### Band gaps of crystals of space group Cmce that contain oxygen

This table presents the band gaps of 8 crystals of space group Cmce that contain oxygen. The values were computed with PBEsol using GPAW 26.7.0. Mean atomic masses are fixed by the chemical formula and therefore require no calculation.

```
crystal  band gap (eV)  mean atomic mass (u)
InAg3O2          0.000                    78
YTeO             0.000                    78
Y2WO6            0.597                    51
WBi2O6           0.605                    78
Bi2TeO6          1.310                    71
LaSO             1.327                    62
MgHfO3           3.221                    50
SiO2             5.504                    20
```

As a rule, those crystals whose band gap is larger have a mean atomic mass that is lower. An exception is Bi2TeO6 compared with Y2WO6. Its band gap is larger: 1.310 eV versus 0.597 eV. Its mean atomic mass is higher: 71 u versus 51 u. With band gaps of 0.597 eV and 0.605 eV, Y2WO6 and WBi2O6 are almost alike in this respect, whereas their mean atomic masses, 51 u and 78 u, are clearly apart.